### Table of density and volume per atom for crystals of space group Pm that contain germanium

I calculated the density and volume per atom of 11 crystals of space group Pm that contain germanium with PBE, using CP2K, and the table lists the results. The mean atomic mass in the table is not a result of the calculations. It follows directly from the formula.

```
crystal       density (g/cm³)  volume per atom (Å³)  mean atomic mass (u)
Si5GeN8                   3.5                10.979                  23.2
Si5Ge5C2                  4.0                18.241                  44.0
Ge3Sn3N8                  5.4                15.053                  49.0
Hf2Ge3SnN8                6.4                14.940                  57.5
TaGe                     11.6                18.117                 126.8
Si5Ge6Sn                  4.1                23.312                  57.9
GeSnTe2                   5.9                31.597                 111.6
PdPtSiGe                 10.4                16.116                 100.6
ZrNiPt2Ge4               10.0                17.294                 103.8
Ti3VSi3Ge                 4.9                14.836                  43.9
Ge4BiSb3Te10              5.9                33.210                 118.9
```

I see a general tendency for the volume per atom to be larger in crystals whose mean atomic mass is higher. PdPtSiGe has a higher mean atomic mass than Si5Ge5C2 (100.6 u against 44.0 u), yet its volume per atom is smaller: 16.116 Å³ against 18.241 Å³.

TaGe and Si5Ge6Sn depart from the tendency as well. Although TaGe has the higher mean atomic mass of the two (126.8 u versus 57.9 u), its volume per atom (18.117 Å³) is smaller than that of Si5Ge6Sn (23.312 Å³). Among the crystals that contain nitrogen, 3 in all, the volume per atom averages 13.657 Å³. The remaining crystals average 21.590 Å³. I find the largest volume per atom for Ge4BiSb3Te10 and the smallest for Si5GeN8, at 33.210 Å³ and 10.979 Å³ respectively.